The table lists Fermi velocity, lattice parameter a and minimum optical phonon frequency for 6 crystals of space group P3m1 that contain nitrogen. All values were calculated with HSE06 in the unnamed code.

```
crystal  mean Fermi velocity (×10⁵ m/s)  a (Å)  min. optical phonon at Γ (cm⁻¹)
HfCuN2                             3.34   3.25                             71.8
ZrCuN2                             3.11   3.27                             80.1
NbGaN2                             4.52   3.18                            100.3
WMoN2                              4.09   2.92                            103.3
NbVN2                              4.22   3.06                            125.8
AlWN2                              2.79   2.96                            177.1
```

Where the lattice parameter a is larger, the minimum optical phonon frequency is mostly lower. ZrCuN2 and HfCuN2 go against this. ZrCuN2 has the larger lattice parameter a (3.27 Å against 3.25 Å) but the higher minimum optical phonon frequency (80.1 cm⁻¹ against 71.8 cm⁻¹). No crystal in the table exceeds ZrCuN2 in lattice parameter a, at 3.27 Å. None falls below WMoN2, at 2.92 Å.